**Poisson's ratio, Debye temperature and density of crystals of space group C222_1**

Using MACE at the MACE-MPA-0 level, the Poisson's ratio, Debye temperature and density were computed for 9 crystals of space group C222_1, and the table below reports them.

| crystal | Poisson's ratio | elastic Debye temperature (K) | density (g/cm³) |
|---|---|---|---|
| AlPO4 | -0.09 | 483 | 2.103 |
| SiO2 | 0.06 | 489 | 2.105 |
| LuSc2TaO7 | 0.26 | 516 | 7.019 |
| NaLiAl2O4 | 0.26 | 616 | 2.548 |
| Li2AlGaO4 | 0.27 | 573 | 3.200 |
| AlGaBAs3 | 0.29 | 347 | 4.574 |
| Na2ZnSiO4 | 0.33 | 402 | 3.166 |
| Na2CdSiO4 | 0.34 | 347 | 3.513 |
| Na2HgSiO4 | 0.36 | 280 | 4.654 |

- The two properties tend to move in opposite directions: where the Poisson's ratio is higher, the Debye temperature is usually lower.
- One exception is Li2AlGaO4 compared with AlPO4. Although the Poisson's ratio of Li2AlGaO4 is higher, at 0.27 against -0.09, its Debye temperature of 573 K is higher than the 483 K of AlPO4.
- For the 4 entries that contain silicon, the Debye temperature averages 380 K, compared with 507 K for all other entries.
- The highest Debye temperature in this set belongs to NaLiAl2O4 (616 K), and the lowest Debye temperature belongs to Na2HgSiO4 (280 K).
- With one element stepping down its group through Na2ZnSiO4 402 K, Na2CdSiO4 347 K, Na2HgSiO4 280 K, the Debye temperature falls from each member to the next.